### Calculated lattice parameter b, transverse speed of sound and longitudinal speed of sound for crystals of space group Pm that contain silicon

The lattice parameter b, transverse speed of sound and longitudinal speed of sound of 7 crystals of space group Pm that contain silicon were computed at the PET-OMat-S level with UPET. The table below collects the results.

```
crystal      b (Å)  transverse speed of sound (km/s)  longitudinal speed of sound (km/s)
Si7Pb         3.96                              3.49                                5.98
CoNi3Si2Ge2   3.31                              3.03                                5.86
Co2PdIrSi4    3.17                              3.12                                5.84
TiTaSiGe      3.76                              2.94                                5.46
TaNi6Ir2Si3   3.77                              2.24                                5.05
Pt3IrSi4      3.64                              2.53                                4.88
Hf3Ni4Si      3.99                              1.88                                4.32
```

Crystals with a higher longitudinal speed of sound mostly had a higher transverse speed of sound as well. CoNi3Si2Ge2 was an exception when compared with Co2PdIrSi4. Its longitudinal speed of sound was higher, 5.86 km/s against 5.84 km/s, and yet its transverse speed of sound was lower, 3.03 km/s against 3.12 km/s.